**Crystals of space group Cmcm: density and volume per atom**

For 8 crystals of space group Cmcm, the density and volume per atom were calculated in VASP at the PBEsol level and are listed in the table. Unlike the other columns, the mean atomic mass needs no calculation and follows from the formula.

```
crystal  density (g/cm³)  volume per atom (Å³)  mean atomic mass (u)
YBi2               9.854                  28.5                   169
FeSb               8.774                  16.8                    89
CoHSe2             5.624                  16.1                    54
Mg3CdF8            3.894                  12.0                    28
MgTi2O5            3.671                  11.3                    25
Rb2FeO4            3.532                  19.5                    42
Al6Fe              3.501                  14.8                    31
KSn                3.299                  39.7                    79
```

The largest volume per atom in the table belongs to KSn (39.7 Å³), the smallest to MgTi2O5 (11.3 Å³). There is a general tendency for the mean atomic mass to be higher in crystals where the volume per atom is larger. The tendency does not hold for Rb2FeO4 and FeSb. With a volume per atom of 19.5 Å³ against 16.8 Å³, Rb2FeO4 still has a mean atomic mass of 42 u, which is lower than the 89 u of FeSb.